For 8 crystals that contain tin I ran PBEsol calculations in the unnamed code to get the elastic constant C12 and volume per atom. The values are in the table.

| crystal | structure | C12 (GPa) | volume per atom (Å³) |
|---|---|---|---|
| SnTe | rock salt | 2.02 | 31.09 |
| La3SnO | Pm-3m | 47.39 | 24.85 |
| Ge2Sn3C | P3m1 | 43.03 | 24.14 |
| Si2Ge3Sn | P3m1 | 39.89 | 23.55 |
| Ge3Sn2C | P3m1 | 45.69 | 22.26 |
| AgAuSn | I4/mmm | 94.10 | 19.72 |
| Si2Ge2SnC | P3m1 | 53.45 | 19.36 |
| LiNi2Sn | Heusler | 122.89 | 12.95 |

SnTe has the largest volume per atom in the table (31.09 Å³), and LiNi2Sn has the smallest volume per atom (12.95 Å³). Crystals with a higher elastic constant C12 mostly have a smaller volume per atom, though not in every case. La3SnO and Si2Ge3Sn do not fit the trend: elastic constant C12 47.39 GPa against 39.89 GPa, yet volume per atom 24.85 Å³ against 23.55 Å³, so the volume per atom of La3SnO is larger.